This table collects lattice parameter a and density for 11 crystals with the diamond structure, each calculated with revPBE in VASP.

| crystal | a (Å) | density (g/cm³) |
|---|---|---|
| Be | 4.93 | 1.00 |
| Cu | 5.43 | 5.28 |
| Ru | 5.48 | 8.16 |
| Ir | 5.59 | 14.63 |
| Pd | 5.86 | 7.02 |
| W | 5.86 | 12.11 |
| Nb | 5.95 | 5.86 |
| Cd | 6.88 | 4.58 |
| Hg | 7.04 | 7.64 |
| Sb | 7.06 | 4.61 |
| Tl | 7.28 | 7.05 |

- Lattice parameter a does not follow density in any clear way here.
- Close in density, at 7.02 g/cm³ and 7.05 g/cm³, the crystals Pd and Tl are far apart in lattice parameter a, at 5.86 Å and 7.28 Å.
- At the top of the range in lattice parameter a stands Tl with 7.28 Å. At the bottom stands Be with 4.93 Å.